### Computed formation energy and maximum zone-centre phonon frequency without LO shift across crystals of space group Pnma

For 11 crystals of space group Pnma, the formation energy and maximum zone-centre phonon frequency without LO shift were calculated with PBEsol using VASP, and the results are given below.

```
crystal	formation energy (eV/atom)	max. phonon at Γ, no LO shift (cm⁻¹)
CaTiO3	-3.2834	792
HfPtSi	-1.1774	396
KClO3	-0.8530	959
LiMgP	-0.7532	429
NaMgF3	-3.2600	492
HfRuSi	-0.9502	410
CaF2	-3.9249	419
PbH2	0.3608	1340
MoP	-0.6689	414
LiMgAs	-0.7268	397
LaCu	-0.1365	162
```

- In this table, maximum zone-centre phonon frequency without LO shift and formation energy show no clear relation.
- In maximum zone-centre phonon frequency without LO shift, CaF2 and MoP are close, at 419 cm⁻¹ and 414 cm⁻¹, yet in formation energy they are well apart, at -3.9249 eV/atom and -0.6689 eV/atom.
- The formation energy ranges from -3.9249 eV/atom for CaF2 to 0.3608 eV/atom for PbH2.